# Computed density, formation energy and volume per atom across crystals that contain phosphorus

Collected here are the density, formation energy and volume per atom of 8 crystals that contain phosphorus, as obtained from PBEsol calculations in VASP 6.6.1. Unlike the other columns, the mean atomic mass is not calculated but follows directly from the formula.

| crystal | density (g/cm³) | formation energy (eV/atom) | mean atomic mass (u) | volume per atom (Å³) |
|---|---|---|---|---|
| La2P (I4/mmm) | 6.6 | -1.00 | 102.93 | 26.0 |
| GaIn3SbAs2P (Pm) | 5.4 | -0.17 | 89.60 | 27.5 |
| Al4InSb2P3 (Cm) | 3.8 | -0.28 | 55.92 | 24.7 |
| Al2Ga4As3P3 (P1) | 4.2 | -0.40 | 54.21 | 21.5 |
| Fe6Ni2AsP3 (Pm) | 7.9 | -0.49 | 51.69 | 10.9 |
| Fe3NiP (Pm-3m) | 6.3 | 0.52 | 51.44 | 13.6 |
| Cr3P (I-42m) | 7.0 | -0.40 | 46.74 | 11.1 |
| Zn4Si3SnP8 (C2) | 3.8 | -0.27 | 44.52 | 19.6 |

Of all the entries, GaIn3SbAs2P reaches the largest volume per atom and Fe6Ni2AsP3 the smallest volume per atom, at 27.5 Å³ and 10.9 Å³ respectively. On the whole, a larger volume per atom goes with a higher mean atomic mass in this table. Against this trend, Zn4Si3SnP8 has a larger volume per atom than Fe6Ni2AsP3 (19.6 Å³ and 10.9 Å³), but a mean atomic mass that is lower, 44.52 u as opposed to 51.69 u. Whether all of these crystals can actually be made is not shown by calculations of this kind, and some of them exist only on paper.